# Computed Poisson's ratio and transverse speed of sound of crystals that contain zinc

Using SIESTA with optB88-vdW, we computed the Poisson's ratio and transverse speed of sound of 11 crystals that contain zinc. The results are listed in the table.

| crystal | structure | Poisson's ratio | transverse speed of sound (km/s) |
|---|---|---|---|
| Mg3ZnO4 | Cmmm | 0.21 | 5.0 |
| Mg3ZnO4 | R-3m | 0.22 | 4.9 |
| ZnGeN2 | R-3m | 0.25 | 4.1 |
| ZnSiN2 | R-3m | 0.27 | 4.5 |
| ZnO | rock salt | 0.30 | 3.7 |
| Zn3CdO4 | Pm-3m | 0.32 | 3.1 |
| ZnCd3O4 | Pm-3m | 0.33 | 2.8 |
| ZnCdO2 | P4/mmm | 0.33 | 2.9 |
| ZnNi2Re | Pmmm | 0.35 | 2.4 |
| TiZnNi2 | Pmmm | 0.35 | 2.8 |
| ZnAgPt2 | Pmmm | 0.39 | 1.6 |

I found that a higher transverse speed of sound usually went together with a lower Poisson's ratio. ZnSiN2 and ZnGeN2 went against this. With 4.5 km/s, ZnSiN2 had a higher transverse speed of sound than ZnGeN2, which had 4.1 km/s. Even so, the Poisson's ratio of ZnSiN2, 0.27, was higher than that of ZnGeN2, 0.25. The Poisson's ratio ranged from 0.21 for Mg3ZnO4 (Cmmm) to 0.39 for ZnAgPt2.